## Crystals that contain nitrogen: minimum direct gaps

The minimum direct gaps given here for 11 crystals that contain nitrogen are calculated values, obtained with TPSS in VASP. Relaxation of the crystal structures had been carried out with rev-vdW-DF2 before these calculations. The column of mean atomic mass is taken from the formulae and does not depend on the calculations.

\begin{tabular}{lrrr}
\hline
crystal & structure & minimum direct gap (eV) & mean atomic mass (u) \\
\hline
B6SbN5 & R32 & 0.9 & 21.39 \\
AlB5N6 & Amm2 & 3.2 & 13.76 \\
AlB2N3 & Cmcm & 2.6 & 15.10 \\
Al3B3PN5 & P3m1 & 0.4 & 17.87 \\
B6PN5 & R32 & 2.1 & 13.82 \\
BN & P6\_3/mmc & 3.7 & 12.41 \\
CaInH2N & P-6m2 & 0.6 & 34.18 \\
BN & Fmm2 & 4.6 & 12.41 \\
AlBN2 & P-6m2 & 2.4 & 16.45 \\
AlB4PN4 & Cm & 1.4 & 15.72 \\
InB2N3 & Cmcm & 0.5 & 29.74 \\
\hline
\end{tabular}

- With 4.6 eV, the minimum direct gap of BN (Fmm2) is the largest in the table. That of Al3B3PN5, 0.4 eV, is the smallest.
- In most cases, the minimum direct gap is smaller where the mean atomic mass is higher.
- One departure is seen for CaInH2N, whose mean atomic mass of 34.18 u is higher than the 17.87 u of Al3B3PN5, while its minimum direct gap of 0.6 eV is larger than the 0.4 eV of Al3B3PN5.